**Density and lattice parameter a of crystals of space group Pmm2 that contain silicon**

The table lists the density and lattice parameter a of 8 crystals of space group Pmm2 that contain silicon, calculated with SCAN in VASP. Calculations of this kind do not show whether all of these crystals can be made. Some exist only on paper.

| crystal | density (g/cm³) | a (Å) |
|---|---|---|
| W2SiC | 13.1 | 2.83 |
| HfMoSi2 | 8.7 | 3.19 |
| CoNiSiGe | 7.7 | 2.94 |
| Si2Ge3Pb2C | 6.3 | 4.01 |
| ZrMoSi2 | 6.2 | 3.23 |
| TiMoSi2 | 5.8 | 3.11 |
| Si2Ge3Sn2C | 5.1 | 3.94 |
| SiGeSn2 | 5.0 | 4.23 |

Crystals with larger lattice parameters a mostly have lower densities. Si2Ge3Pb2C and TiMoSi2 go against this. Si2Ge3Pb2C has the larger lattice parameter a (4.01 Å against 3.11 Å), yet its density, 6.3 g/cm³, is higher than that of TiMoSi2, 5.8 g/cm³. Splitting the table by whether the crystals contain germanium gives a mean lattice parameter a of 3.78 Å for those 4 and 3.09 Å for the others.